**Table: band gaps of crystals that contain oxygen**

For 12 crystals that contain oxygen, the table lists band gaps. These are calculated values, obtained with PBEsol0 in VASP. For the geometries, I used structures that had been relaxed with PBE beforehand. The mean atomic mass isn't a calculated result, of course: it follows directly from the formula.

```
crystal      structure  mean atomic mass (u)  band gap (eV)
LuGaAg2O4          P-1                    66            3.2
Ta3VO10           Amm2                    54            3.9
AlCuO2            R-3m                    31            4.1
LaAlO3            P3m1                    43            4.1
KNbO3             Amm2                    36            4.2
SiGeO4          P2_1/c                    27            4.3
Ge2N2O          Cmc2_1                    38            4.7
BaZrO3            Imma                    55            5.4
ScGaO3             R3c                    33            5.9
ZrTi2Si3O12         P1                    26            6.5
SiGeO4              P2                    27            6.8
SiO2            rutile                    20            7.9
```

If you compare two crystals, the one with the higher mean atomic mass usually has the smaller band gap. BaZrO3 has a higher mean atomic mass than AlCuO2 (55 u against 31 u), but its band gap, 5.4 eV, is larger than that of AlCuO2, 4.1 eV. There's a further case with ScGaO3 and SiGeO4 (P2_1/c). Of the two, ScGaO3 has the higher mean atomic mass, 33 u compared with 27 u, but its band gap of 5.9 eV is larger than the 4.3 eV of SiGeO4 (P2_1/c).